# Calculated band gaps for crystals that contain sulfur

The rows hold 11 crystals that contain sulfur. Their band gaps are calculated values, obtained with PBE0 in the unnamed plane-wave code. The mean atomic mass is not a calculated result. It follows from the formula.

| crystal | structure | mean atomic mass (u) | band gap (eV) |
|---|---|---|---|
| PbS | WC type | 120 | 1.15 |
| PbS | rock salt | 120 | 1.45 |
| CdS | rock salt | 72 | 1.91 |
| CuInS2 | chalcopyrite | 61 | 1.99 |
| Ag2S | Cmcm | 83 | 2.57 |
| TlAsS2 | P2_1/c | 86 | 2.86 |
| SnS2 | CdI2 type | 61 | 3.09 |
| CaS | rock salt | 36 | 4.10 |
| GeS2 | I-42d | 46 | 4.49 |
| SiS2 | I-42d | 31 | 4.99 |
| KCSN | Pbcm | 24 | 6.07 |

Crystals with a higher mean atomic mass tend to have a smaller band gap. Compare TlAsS2 with CdS. The mean atomic mass is 86 u for TlAsS2 and 72 u for CdS. The band gap is 2.86 eV and 1.91 eV. So TlAsS2 has the higher mean atomic mass and yet the larger band gap. The largest band gap belongs to KCSN (6.07 eV), and the smallest band gap to PbS (WC type) (1.15 eV).